## Table of volume per atom and density for crystals that contain nickel

The table lists 16 crystals that contain nickel. For each, it gives the volume per atom and density. All values were calculated with MACE-MPA-0 in MACE.

```
crystal        structure  volume per atom (Å³)  density (g/cm³)
Ni2AgTe4          spinel                24.620            7.088
NiSb         zinc blende                23.566            6.358
NiPtAsI             P3m1                19.888            9.510
Ti7NiSi8              Pm                14.436            4.446
TiNi2Pt2Mo            Cm                14.003           12.874
TiNi2Ag          Heusler                13.746            8.248
Ni5PdSn2            Pmm2                13.528            9.778
Hf2Ni3Si4           Cmce                13.510            8.814
La2NiSnO6         P2_1/c                13.249            6.909
NiIr                Imma                12.951           16.086
NiRu               P-3m1                12.595           10.532
Al3Ni2Cu3           P4mm                12.587            6.414
AlNi               P2_13                12.273            5.796
Ni6SiGe           P4/mmm                11.097            8.471
Co2Ni6Si3Ge         P3m1                11.076            7.832
Ni6Si2B            P-62m                10.277            7.525
```

The top value of the volume per atom belongs to Ni2AgTe4: 24.620 Å³. The bottom value belongs to Ni6Si2B: 10.277 Å³. In this set, the volume per atom does not follow the density in any clear way. Density in g/cm³ equals 1.6605 times the mean atomic mass over the volume per atom. The mass is in u. The volume is in Å³. NiSb and Al3Ni2Cu3 have nearly the same density: 6.358 g/cm³ and 6.414 g/cm³. Their volume per atom differs clearly: 23.566 Å³ and 12.587 Å³.